Bulk modulus, Young's modulus and volume per atom of crystals that contain germanium

The table lists bulk modulus, Young's modulus and volume per atom for 12 crystals that contain germanium, calculated with MACE-MPA-0 in MACE 0.3.16.

| crystal | structure | bulk modulus (GPa) | Young's modulus (GPa) | volume per atom (Å³) |
|---|---|---|---|---|
| MoSiGe | Cmmm | 185.46 | 357.9 | 14.6 |
| ZrSi2GeO8 | P2/m | 236.02 | 350.1 | 9.6 |
| TaMoSi2Ge2 | Amm2 | 181.91 | 315.3 | 14.8 |
| Ru4SiGe | Pmn2_1 | 290.20 | 263.8 | 13.6 |
| ScVGe4 | F222 | 118.51 | 181.5 | 16.2 |
| GeB4 | R-3m | 166.10 | 178.4 | 9.6 |
| Si3GeC2 | P2_1 | 142.77 | 169.9 | 13.4 |
| Ta2GeSnO8 | I-4 | 155.01 | 97.4 | 11.5 |
| Si5GeSn2 | Pm | 73.64 | 82.1 | 24.1 |
| Si4Ge3SnPb3C5 | Pm | 72.52 | 72.2 | 18.0 |
| NiPdGe | P3m1 | 126.18 | 69.1 | 14.3 |
| Si2Ge3Pb | C222_1 | 53.46 | 62.0 | 24.6 |

For the Young's modulus, the two ends of the table are Si2Ge3Pb at 62.0 GPa and MoSiGe at 357.9 GPa. The Young's modulus and the bulk modulus tend to rise together: a higher Young's modulus usually comes with a higher bulk modulus. An exception appears with ScVGe4 (Young's modulus 181.5 GPa, bulk modulus 118.51 GPa) and Ta2GeSnO8 (Young's modulus 97.4 GPa, bulk modulus 155.01 GPa): the crystal with the higher Young's modulus, ScVGe4, has the lower bulk modulus. The 3 crystals that contain tin have a mean Young's modulus of 83.9 GPa. The others average 216.4 GPa.